The following table collects calculated band gaps for 10 crystals of space group I-4. We obtain them with PBE in Quantum ESPRESSO. The crystal structures come from an earlier relaxation with PBEsol. The calculations do not produce the mean atomic mass. It follows from the formula.

```
crystal,mean atomic mass (u),band gap (eV)
Cd4HgTe5,129,0.448
VBS4,32,0.559
Ag2GePbS4,78,1.042
AlInCdTe4,109,1.248
LaScNb2O8,41,3.510
AlAsO4,28,4.507
AlPO4,20,5.775
AlNO4,17,5.946
BNO4,15,6.536
BPO4,18,7.352
```

As a rule, the band gap is smaller where the mean atomic mass is higher. The tendency does not hold for AlInCdTe4 and VBS4. Although AlInCdTe4 has a higher mean atomic mass (109 u against 32 u), its band gap is larger than that of VBS4 (1.248 eV against 0.559 eV). The band gap ranges from 0.448 eV for Cd4HgTe5 to 7.352 eV for BPO4.